For this report, 10 films with (010) faces that contain molybdenum were studied. Their surface energy, work function and density of states near the Fermi level, as calculated with PBEsol in SIESTA, are shown in the table.

```
crystal         crystal structure    film  surface energy (J/m²)  work function (eV)  DOS within 0.2 eV of the Fermi level (states/eV per atom)
TiCoMo(010)                  Ima2   8.8 Å                   3.07               3.289                                                       1.21
TaWMo3(010)                    Cm   4.5 Å                   3.28               4.316                                                       1.09
Ta2WMo2(010)                 Fmmm   4.6 Å                   3.16               4.307                                                       1.08
NbMo(010)                    Cmmm  18.2 Å                   2.84               4.219                                                       0.74
TaWMo(010)                   Fmm2   9.2 Å                   3.27               4.385                                                       0.71
VMo2Si5Ge(010)                 Cm   6.8 Å                   2.36               4.114                                                       0.70
AgMo(010)                  P2_1/m  10.2 Å                   2.22               4.367                                                       0.66
HfMoP2(010)                  Imm2   6.8 Å                   2.37               4.394                                                       0.65
WMoSi4(010)                  Cmmm   7.8 Å                   2.77               4.398                                                       0.47
WMo3Si8(010)                 Immm  11.7 Å                   2.78               4.403                                                       0.36
```

TiCoMo(010) has the highest density of states near the Fermi level in the table (1.21 states/eV per atom), while the lowest density of states near the Fermi level belongs to WMo3Si8(010) (0.36 states/eV per atom). In most cases, a crystal with a higher density of states near the Fermi level has a smaller work function. TaWMo3(010) departs from this tendency: its density of states near the Fermi level is higher than that of VMo2Si5Ge(010) (1.09 states/eV per atom against 0.70 states/eV per atom), yet its work function is larger (4.316 eV against 4.114 eV). If the table is split, the 3 crystals that contain silicon give a mean density of states near the Fermi level of 0.51 states/eV per atom, and the remaining crystals give 0.88 states/eV per atom.